# Electron affinity, minimum direct gap and ionisation energy for a set of films with (110) faces

This table collects electron affinity, minimum direct gap and ionisation energy for 8 films with (110) faces, each calculated with PBE in GPAW. The calculations start from structures already relaxed with LDA.

| crystal | crystal structure | film | electron affinity (eV) | minimum direct gap (eV) | ionisation energy (eV) |
|---|---|---|---|---|---|
| ScAlN2(110) | P4/mmm | 6.4 Å | 2.15 | 1.34 | 3.5 |
| CdO(110) | zinc blende | 7.1 Å | 5.06 | 0.60 | 5.7 |
| SiO2(110) | rutile | 14.7 Å | 3.85 | 3.97 | 7.8 |
| CsRb2Cl3(110) | – | 8 Å, Rb at the surface | 1.30 | 4.30 | 5.6 |
| GaPO4(110) | C222_1 | 14.5 Å | 3.94 | 4.50 | 8.3 |
| CsCl(110) | CsCl type | 11.2 Å | 0.89 | 4.53 | 5.4 |
| CsAg2Cl3(110) | – | 8 Å, Ag at the surface | 6.23 | 0.76 | 6.9 |
| MgO(110) | zinc blende | 9.6 Å | 2.48 | 3.25 | 5.5 |

Of all entries, GaPO4(110) has the highest ionisation energy (8.3 eV) and ScAlN2(110) the lowest (3.5 eV). As a rule, the entries with a larger electron affinity are also those with a higher ionisation energy.

The trend does not hold for CdO(110) and SiO2(110). Although the electron affinity of CdO(110) is larger (5.06 eV versus 3.85 eV), its ionisation energy is lower (5.7 eV versus 7.8 eV). For the 4 entries that contain oxygen, the mean ionisation energy comes to 6.8 eV, while the rest come to 5.3 eV.